The table below lists the net spin moment per atom and mean nearest-neighbour distance of 13 films that contain platinum, as calculated with r2SCAN in the unnamed code.

| crystal | crystal structure | film | net moment per atom (μB) | mean nearest-neighbour distance (Å) |
|---|---|---|---|---|
| Fe3Pt(311) | Cu3Au type | 5.5 Å | 2.44 | 2.518 |
| Fe2Co3Pt(100) | – | 8 Å, Pt at the surface | 2.01 | 2.435 |
| Fe3Co5Pt2(110) | – | 10 Å, Pt at the surface | 1.90 | 2.414 |
| GdPt3(111) | Cu3Au type | 9.4 Å | 1.78 | 2.855 |
| MnPt3(111) | Cu3Au type | 4.5 Å | 1.30 | 2.720 |
| Co3Ni2Pt(001) | I4_1/amd | 15.8 Å | 1.29 | 2.485 |
| LaGdPt6(111) | – | 9 Å, La at the surface | 0.89 | 2.845 |
| GdZrPt6(111) | – | 9 Å, Zr at the surface | 0.89 | 2.798 |
| GdScPt6(111) | – | 9 Å, Sc at the surface | 0.88 | 2.813 |
| CoPt3(111) | – | 11 Å, Co at the surface | 0.77 | 2.686 |
| Ni4PdPt2(11-20) | R3m | 6.6 Å | 0.70 | 2.464 |
| Zn2Co3Pt15(111) | – | 11 Å, Zn at the surface | 0.48 | 2.689 |
| VPt3(111) | Cu3Au type | 11.3 Å | 0.28 | 2.676 |

The mean nearest-neighbour distance does not follow the net spin moment per atom in any evident way here. A mean net spin moment per atom of 2.12 μB is found for the 3 crystals that contain iron, compared with 0.93 μB for the rest. The net spin moment per atom is largest for Fe3Pt(311), at 2.44 μB, and smallest for VPt3(111), at 0.28 μB.